**Chlorine-doped crystals and their distance to the site's neighbours and change in volume per atom**

Below are distance to the site's neighbours and change in volume per atom of 8 chlorine-doped crystals, calculated with PET-OMat-S using UPET.

```
crystal,crystal structure,defect,mean distance to neighbours (Å),change in volume (%)
Ba3Zr2O7,I4/mmm,"Cl-doped, cell of 24 atoms",2.484,5.333
Cu2ZnSnSe4,I-42m,"Cl-doped, cell of 32 atoms",2.642,0.530
AlCuS2,I-42d,"Cl-doped, cell of 32 atoms",2.744,1.501
MgSc2Se4,I4_1/amd,"Cl-doped, cell of 28 atoms",2.789,-0.275
AlInS3,R-3,"Cl-doped, cell of 30 atoms",2.795,1.373
Sn2SeS3,R-3m,"Cl-doped, cell of 24 atoms",2.823,1.325
AgSbTeSe,P3m1,"Cl-doped, −2% biaxial strain in the (0001) plane, cell of 36 atoms",3.111,0.937
Na2Sr2CS,P-6,"Cl-doped, cell of 36 atoms",3.197,1.614
```

Sorting the table by distance to the site's neighbours leaves the change in volume per atom without any clear pattern.